**Computed band gap, density and volume per atom of crystals that contain magnesium**

The values of band gap, density and volume per atom shown here for 9 crystals that contain magnesium come from BLYP calculations carried out in VASP 6.6.1. Unlike the other columns, the mean atomic mass comes straight from the formula rather than from the calculations.

| crystal | structure | band gap (eV) | density (g/cm³) | volume per atom (Å³) | mean atomic mass (u) |
|---|---|---|---|---|---|
| MgSnN2 | P3m1 | 0.0 | 4.7 | 14.96 | 43 |
| MgCdO2 | Pm | 0.8 | 4.7 | 14.91 | 42 |
| Mg3ZnCd2O6 | Pm | 1.0 | 4.5 | 14.07 | 38 |
| MgZnO2 | Pm | 1.7 | 4.0 | 12.57 | 30 |
| Mg3BeTe4 | P-43m | 2.3 | 3.8 | 32.55 | 74 |
| MgScS2I | I-4m2 | 2.0 | 3.0 | 28.38 | 52 |
| Mg4TeSe2S | Cm | 1.9 | 3.0 | 28.44 | 52 |
| Mg4CdS5 | R3m | 2.2 | 2.5 | 24.42 | 37 |
| MgSiP2 | I-42d | 1.7 | 2.2 | 21.94 | 29 |

Of all the entries, Mg3BeTe4 comes out with the largest volume per atom (32.55 Å³) and MgZnO2 with the smallest volume per atom (12.57 Å³). On the whole, crystals with a larger band gap also have a larger volume per atom, though the trend is not strict.

Comparing MgZnO2 and MgSnN2 shows an exception. The band gap is larger for MgZnO2 (1.7 eV) than for MgSnN2 (0.0 eV). The volume per atom, however, is smaller for MgZnO2 (12.57 Å³) than for MgSnN2 (14.96 Å³). The 3 crystals that contain oxygen have a mean volume per atom of 13.85 Å³, compared with 25.12 Å³ for the rest.

Volumes calculated with BLYP tend to be a little larger than measured ones, which makes the densities slightly too low.